**Results for crystals that contain chromium: net spin moment per atom and volume per atom**

Values of net spin moment per atom and volume per atom were calculated for 17 crystals that contain chromium using PBE+U in VASP and are tabulated here. The mean atomic mass is not a calculated result but follows directly from the formula.

| crystal | structure | net moment per atom (μB) | volume per atom (Å³) | mean atomic mass (u) |
|---|---|---|---|---|
| RbCrGeO4 | P6_3 | 0.000 | 18.19 | 39.2 |
| Na2Cr3SbO8 | R-3m | 0.000 | 12.23 | 32.3 |
| CrPbF5 | P2_1/c | 0.000 | 16.72 | 50.6 |
| RbCrF5 | P1 | 0.000 | 16.80 | 33.2 |
| BaCr2B2O7 | C2 | 0.000 | 15.93 | 31.2 |
| Cs2Li2CrO4 | P-1 | 0.222 | 17.50 | 44.0 |
| NaCrSi3O8 | Pc | 0.231 | 13.71 | 22.1 |
| KVCrO5 | Pmn2_1 | 0.250 | 15.45 | 27.8 |
| Rb2Li3CrO4 | Ibam | 0.300 | 14.49 | 30.8 |
| MgCrF5 | C2/c | 0.429 | 12.60 | 24.5 |
| RbCrSbO4 | R-3 | 0.429 | 17.75 | 46.2 |
| Nb2CrO6 | P4_2/mnm | 0.444 | 11.77 | 37.1 |
| MnCr3Co2O8 | R-3m | 0.500 | 10.90 | 32.6 |
| Na2CrNiO4 | Imma | 0.500 | 10.45 | 27.6 |
| SrCr2SiO6 | Cc | 0.600 | 12.56 | 31.6 |
| NaMnCrO4 | Pnma | 0.857 | 10.29 | 27.7 |
| Cr7SbO12 | Cm | 1.050 | 10.70 | 33.9 |

In general, a larger volume per atom goes with a smaller net spin moment per atom in this table. Compare RbCrSbO4 and Na2Cr3SbO8: the volume per atom is 17.75 Å³ for RbCrSbO4 and 12.23 Å³ for Na2Cr3SbO8, so RbCrSbO4 has the larger volume per atom. Its net spin moment per atom is nevertheless larger, at 0.429 μB against 0.000 μB.